This data set lists the substitution energy and density of states near the Fermi level of 12 point defects in crystals that contain sulfur, all calculated with PBEsol in Quantum ESPRESSO.

```
crystal    crystal structure                            defect  substitution energy (eV)  DOS within 0.4 eV of the Fermi level (states/eV per atom)
TaInS2                 P-6m2         P-doped, cell of 36 atoms                     1.528                                                      0.348
CuS                 P4_2/mmc        Ag-doped, cell of 32 atoms                     0.337                                                      0.386
ZrWCS                  P-6m2         O-doped, cell of 32 atoms                    -1.225                                                      0.395
KCu4S3                P4/mmm         P-doped, cell of 32 atoms                    -0.038                                                      0.397
TiNbS4                  Cmmm        Cl-doped, cell of 24 atoms                    -0.784                                                      0.422
NbWS4                      –  V-doped, sheet, cell of 36 atoms                     0.556                                                      0.439
NbSF2                 P4/mmm        Ta-doped, cell of 32 atoms                    -0.015                                                      0.454
CuS2                    Pa-3        Cl-doped, cell of 24 atoms                     0.550                                                      0.474
Nb2CS               P6_3/mmc         O-doped, cell of 32 atoms                    -0.975                                                      0.477
Ti5S8                   C2/m        Cl-doped, cell of 26 atoms                     0.101                                                      0.565
MnS                rock salt        Cd-doped, cell of 32 atoms                     0.538                                                      0.575
InCo3BiS2               R-3m        Ge-doped, cell of 28 atoms                    -0.517                                                      0.586
```

The substitution energies do not follow the densities of states near the Fermi level in any clear way across this set. Although the density of states near the Fermi level of Cl-doped CuS2 is close to that of O-doped Nb2CS, at 0.474 states/eV per atom compared with 0.477 states/eV per atom, the two crystals have clearly different substitution energies, 0.550 eV for Cl-doped CuS2 and -0.975 eV for O-doped Nb2CS.

The defects considered here are neutral, with energies given for atoms exchanged with the pure elements.